How crystals that contain germanium differ in densities of states near the Fermi level

Calculations with r2SCAN in VASP 6.6.1 give the densities of states near the Fermi level of 14 crystals that contain germanium, collected in the table below. The structures themselves come from an earlier relaxation with PBEsol. The column for mean atomic mass is the exception here: it is read off the formula, not computed.

| crystal | mean atomic mass (u) | DOS within 0.2 eV of the Fermi level (states/eV per atom) |
|---|---|---|
| TiVSi2Ge2 (F222) | 50 | 0.33 |
| ZrTi3Si2Ge2 (Pmm2) | 55 | 0.43 |
| Co3PdSi3Ge (Pm) | 55 | 0.29 |
| HfSi2Ge2C (P3m1) | 65 | 0.37 |
| CoNiGe2 (P2_1) | 66 | 0.47 |
| CoGe (P-3m1) | 66 | 0.68 |
| Cu5Ge2 (R-3m) | 66 | 0.30 |
| Ge9C (Cm) | 67 | 0.05 |
| W3Si4Ge2 (I4/mmm) | 90 | 0.10 |
| TaSiGe (P3_212) | 94 | 0.33 |
| Cu2GeTe3 (Imm2) | 97 | 0.15 |
| PdIrSiGe (Pm) | 100 | 0.18 |
| AuPdGe2 (Pmn2_1) | 112 | 0.37 |
| Ta3GeN (Cmcm) | 126 | 0.40 |

Knowing the mean atomic mass of a crystal here says little about its density of states near the Fermi level. Looking at density of states near the Fermi level alone, CoGe leads with 0.68 states/eV per atom, and Ge9C trails with 0.05 states/eV per atom. With a mean atomic mass of 66 u against 67 u, CoGe and Ge9C are close in that respect. Their densities of states near the Fermi level are not, at 0.68 states/eV per atom and 0.05 states/eV per atom.